In this exercise we work with 11 crystals that contain zirconium, whose elastic constant C11 and minimum optical phonon frequency were computed at the PET-OMAD-S level in UPET 0.3.1.

| crystal | structure | C11 (GPa) | min. optical phonon at Γ (cm⁻¹) |
|---|---|---|---|
| Zr5MoN6 | P-6m2 | 421.81 | 77 |
| ZrSi3Ge3C | P3m1 | 154.28 | 54 |
| ZrTaW2N4 | R-3m | 383.64 | -96 |
| ZrHfTiN3 | P-6m2 | 450.07 | 64 |
| ZrTaV2Ge2 | P4mm | 193.24 | 95 |
| ZrMo2 | cubic Laves | 223.52 | 171 |
| ZrW2N3 | P-3m1 | 451.19 | 101 |
| ZrMoN2 | P4/mmm | 448.01 | -140 |
| ZrTa5C6 | P-3m1 | 496.41 | 71 |
| ZrIrSi3 | I4mm | 196.99 | 59 |
| ZrHf2C3 | I4/mmm | 419.51 | 118 |

For this set, knowing minimum optical phonon frequency tells us little about elastic constant C11. Any negative value in this table marks an imaginary phonon frequency. From it we conclude that the structure, as given, is not stable.